## Calculated density of states near the Fermi level and formation energy for crystals that contain strontium

We now look at 10 crystals that contain strontium. Their density of states near the Fermi level and formation energy, as given below, come from PBEsol calculations carried out in GPAW 26.7.0. We should keep in mind that the mean atomic mass comes from the formula alone, not from the calculations.

\begin{tabular}{lrrrr}
\hline
crystal & structure & mean atomic mass (u) & DOS within 0.2 eV of the Fermi level (states/eV per atom) & formation energy (eV/atom) \\
\hline
SrTiSi2Sn2 & Amm2 & 72 & 0.7 & -0.04 \\
SrTiI2 & P-3m1 & 97 & 0.8 & -0.67 \\
SrVNiAs2 & I-4m2 & 69 & 0.5 & -0.71 \\
SrSnP & P4/nmm & 79 & 0.3 & -0.77 \\
Sr2CdMoS6 & I4/m & 58 & 0.6 & -1.01 \\
SrTi2PbS6 & P4/mmm & 58 & 0.3 & -1.21 \\
BaSrCuO3 & Imm2 & 56 & 0.1 & -2.05 \\
SrHfFe2O6 & R32 & 47 & 0.4 & -2.13 \\
Sr2NbRuO6 & C2/m & 47 & 0.3 & -2.53 \\
Sr2ZrRuO6 & I4/m & 46 & 0.3 & -2.64 \\
\hline
\end{tabular}

Crystals with a higher formation energy mostly have a higher mean atomic mass as well, although this is a tendency rather than a strict rule. Not every pair follows this. Although SrTiSi2Sn2 has a higher formation energy than SrTiI2 (-0.04 eV/atom against -0.67 eV/atom), its mean atomic mass is lower (72 u against 97 u). The highest formation energy in the table belongs to SrTiSi2Sn2 (-0.04 eV/atom). The lowest formation energy belongs to Sr2ZrRuO6 (-2.64 eV/atom). Averaged over the 4 crystals that contain oxygen, the formation energy is -2.34 eV/atom, compared with -0.73 eV/atom for the remaining crystals.